For 15 crystals that contain sulfur, the Poisson's ratio, effective electron mass and shear modulus were calculated with rev-vdW-DF2 using VASP, and the results are collected in the following table.

| crystal | Poisson's ratio | electron mass (mₑ) | shear modulus (GPa) |
|---|---|---|---|
| Ag2C2SN2O (Pm) | 0.3744 | 0.8 | 4.2 |
| HgS (P3_221) | 0.2490 | 0.8 | 13.7 |
| W3TeSe2S3 (Cm) | 0.2206 | 0.6 | 36.1 |
| HfPtSe2S2 (Pm) | 0.2532 | 0.5 | 22.4 |
| AlGePS (P3m1) | 0.2370 | 0.5 | 23.1 |
| SiS2 (P4_2/nmc) | 0.2557 | 0.4 | 21.1 |
| RuS2 (Pa-3) | 0.2186 | 0.3 | 124.5 |
| Mg2In2Te2S3 (P-3m1) | 0.2785 | 0.3 | 16.7 |
| PtS2 (P6_3mc) | 0.2564 | 0.3 | 29.4 |
| GeSnTeS (R3m) | 0.2355 | 0.3 | 24.5 |
| Ga2SeS (Cm) | 0.2268 | 0.3 | 17.0 |
| HgSnS2 (R3m) | 0.3916 | 0.2 | 8.0 |
| GeS2 (P4_2/nmc) | 0.2632 | 0.2 | 18.3 |
| GaS (P6_3/mmc) | 0.2465 | 0.2 | 21.2 |
| Ga3InS4 (Cm) | 0.2527 | 0.2 | 19.2 |

The two ends of the range in shear modulus are marked by RuS2, with 124.5 GPa, and by Ag2C2SN2O, with 4.2 GPa. On the whole, the Poisson's ratio runs against the shear modulus, with crystals of higher shear modulus mostly showing a lower Poisson's ratio. A counterexample is provided by PtS2, whose shear modulus of 29.4 GPa is higher than the 17.0 GPa of Ga2SeS, while its Poisson's ratio of 0.2564 is higher than that of Ga2SeS, which is 0.2268.